### Computed maximum atomic spin moment, defect formation energy and maximum gap near the Fermi level for point defects in crystals that contain aluminium

The following table contains the maximum atomic spin moment, defect formation energy and maximum gap near the Fermi level of 8 point defects in crystals that contain aluminium. These values were obtained by calculation with PBEsol, run in Quantum ESPRESSO.

| crystal | crystal structure | defect | max. spin moment of an atom (μB) | defect formation energy (eV) | max. gap near the Fermi level (eV) |
|---|---|---|---|---|---|
| Al2GaP3 | P3m1 | P-on-Ga antisite, cell of 24 atoms | 0.013 | 2.502 | 0.379 |
| YAl4GaN6 | Cm | N interstitial, cell of 37 atoms | 0.257 | 3.071 | 1.013 |
| ScAl3Ga4N8 | Pm | N vacancy (site 1 of 8), cell of 31 atoms | 0.068 | 3.168 | 1.010 |
| ScAl2GaN4 | Pm | N vacancy (next to 1 Al, 1 Ga and 2 Sc), cell of 31 atoms | 0.087 | 3.666 | 1.337 |
| Al4GaInP6 | C222 | P vacancy (next to 4 Al), cell of 23 atoms | 0.059 | 4.013 | 0.609 |
| Al4GaP5 | Cm | P vacancy (site 2 of 5), cell of 29 atoms | 0.097 | 4.029 | 1.000 |
| Al2Cd3SnO8 | Cm | Cd vacancy (site 2 of 3), cell of 27 atoms | 0.244 | 5.148 | 0.922 |
| Zn2Al3GaO8 | Cm | Zn vacancy (site 1 of 2), cell of 27 atoms | 0.426 | 5.769 | 2.502 |

No crystal in the table exceeded the Zn vacancy in Zn2Al3GaO8 in maximum atomic spin moment (0.426 μB), and none fell below the P-on-Ga antisite in Al2GaP3 (0.013 μB). On the whole, where the maximum gap near the Fermi level was larger, the maximum atomic spin moment was larger too. This tendency did not hold for the N vacancy in ScAl3Ga4N8 and the Cd vacancy in Al2Cd3SnO8. Although the N vacancy in ScAl3Ga4N8 had the larger maximum gap near the Fermi level (1.010 eV against 0.922 eV), its maximum atomic spin moment of 0.068 μB was smaller than the 0.244 μB of the Cd vacancy in Al2Cd3SnO8. Splitting the table gave a mean maximum atomic spin moment of 0.056 μB for the 3 crystals that contain phosphorus and of 0.216 μB for the others. The crystals the N interstitial in YAl4GaN6 and the N vacancy in ScAl3Ga4N8 had nearly the same maximum gap near the Fermi level (1.013 eV and 1.010 eV) but clearly different values of maximum atomic spin moment (0.257 μB and 0.068 μB).